## Degree of spin polarisation near the Fermi level, density of states near the Fermi level and maximum atomic spin moment of crystals of space group P4/mmm

VASP 6.6.1 calculations with RPBE gave the degree of spin polarisation near the Fermi level, density of states near the Fermi level and maximum atomic spin moment of the 9 crystals of space group P4/mmm set out in the table. The geometries used here come from an earlier relaxation with PBE. The mean atomic mass is not a calculated result. It follows directly from the formula.

| crystal | degree of spin polarisation (%) | DOS within 0.2 eV of the Fermi level (states/eV per atom) | max. spin moment of an atom (μB) | mean atomic mass (u) |
|---|---|---|---|---|
| MnCrTl2Cl6 | 99.1 | 0.09 | 4.445 | 73 |
| Fe6SiGe | 58.9 | 0.72 | 2.190 | 54 |
| Mn6SiGe | 47.4 | 1.07 | 1.886 | 54 |
| AlCo6Mo | 46.4 | 1.25 | 1.236 | 60 |
| NbCo6Mo | 1.6 | 0.83 | 0.408 | 68 |
| TaCo6Mo | 2.8 | 0.85 | 0.373 | 79 |
| Co6WMo | 19.7 | 0.66 | 0.369 | 79 |
| Ru6SiGe | 7.8 | 1.66 | 0.333 | 88 |
| Ba2TiTaO6 | 14.1 | 0.25 | 0.308 | 60 |

For degree of spin polarisation near the Fermi level, the extremes are MnCrTl2Cl6 at 99.1 % and NbCo6Mo at 1.6 %, the former being the highest and the latter the lowest in the set. On the whole, crystals with a larger maximum atomic spin moment also have a higher degree of spin polarisation near the Fermi level. The tendency is not without exceptions. It does not hold for NbCo6Mo against Ba2TiTaO6: maximum atomic spin moment 0.408 μB against 0.308 μB, but degree of spin polarisation near the Fermi level 1.6 % against 14.1 %, so the degree of spin polarisation near the Fermi level of NbCo6Mo is lower. Mean degree of spin polarisation near the Fermi level: 17.6 % for the 4 crystals that contain molybdenum, 45.5 % for all the others.